## Mean nearest-neighbour distance and formation energy for crystals of two elements

For 17 crystals of two elements, the mean nearest-neighbour distance and formation energy were calculated with PET-MAD-S 1.6+D3(BJ) in UPET 0.3.1. The values are given below. The column of mean atomic mass was obtained from the formula alone.

| crystal | structure | mean atomic mass (u) | mean nearest-neighbour distance (Å) | formation energy (eV/atom) |
|---|---|---|---|---|
| InSe | Pnnm | 97 | 2.635 | −0.6479 |
| Sb2Se3 | Pnma | 96 | 2.649 | −0.2876 |
| BaS | rock salt | 85 | 3.194 | −2.5531 |
| Ge3Sn | P-6m2 | 84 | 2.492 | 0.0517 |
| GaSe | P-6m2 | 74 | 2.448 | −0.6897 |
| CuBr | wurtzite | 72 | 2.428 | −0.4258 |
| BiF3 | P6_3/mmc | 66 | 2.346 | −2.6340 |
| InN | zinc blende | 64 | 2.157 | −0.1538 |
| CdCl2 | P-4m2 | 61 | 2.478 | −1.3135 |
| Sn3N4 | I-43d | 59 | 2.052 | 0.1488 |
| ZrS2 | P2_1/c | 52 | 2.532 | −1.8461 |
| NbCl4 | C2/m | 47 | 2.376 | −1.5964 |
| SbP5 | Cm | 46 | 2.276 | 0.0848 |
| SrF2 | Pnma | 42 | 2.457 | −4.2896 |
| GaN | zinc blende | 42 | 1.942 | −0.7226 |
| CaC2 | C2/c | 21 | 1.690 | −0.1937 |
| Si3N4 | P31c | 20 | 1.723 | −1.3600 |

The mean nearest-neighbour distance of BaS, 3.194 Å, is the largest mean nearest-neighbour distance in the table. At the other end stands CaC2 with 1.690 Å. Crystals with a higher mean atomic mass mostly have a larger mean nearest-neighbour distance as well. Against the tendency, the mean nearest-neighbour distance of InN is smaller than that of SrF2 (2.157 Å against 2.457 Å), although InN has the higher mean atomic mass (64 u against 42 u). Similar mean atomic mass, different mean nearest-neighbour distance: BaS has 85 u and 3.194 Å, Ge3Sn has 84 u and 2.492 Å.